Here, 14 crystals of space group C2/m are listed with their density of states near the Fermi level and mean nearest-neighbour distance. Each value was computed with PBE in GPAW 26.7.0.

\begin{tabular}{lrr}
\hline
crystal & DOS within 0.2 eV of the Fermi level (states/eV per atom) & mean nearest-neighbour distance (Å) \\
\hline
GeSiC2 & 0.2 & 1.788 \\
FeWB8 & 0.1 & 1.812 \\
Ge4C & 0.1 & 2.134 \\
Ta3WC4 & 0.3 & 2.211 \\
ZnCu2 & 0.3 & 2.596 \\
Al3Pt & 0.3 & 2.597 \\
Ta3Se4 & 0.5 & 2.611 \\
Cu2Pd5 & 1.3 & 2.676 \\
ZrGa6W & 0.4 & 2.707 \\
Nb2W2Mo & 0.5 & 2.768 \\
Ta3Te4 & 0.5 & 2.785 \\
Ti4TaAlGa4 & 0.7 & 2.801 \\
Al5In & 0.4 & 2.887 \\
CaYAgGe & 0.6 & 2.899 \\
\hline
\end{tabular}

The density of states near the Fermi level and the mean nearest-neighbour distance seem to rise together. There may be exceptions to this. The trend does not hold for Cu2Pd5 and Al5In. Cu2Pd5 has a density of states near the Fermi level of 1.3 states/eV per atom, while Al5In has 0.4 states/eV per atom. However, Cu2Pd5 has a mean nearest-neighbour distance of 2.676 Å, which is smaller than the 2.887 Å of Al5In.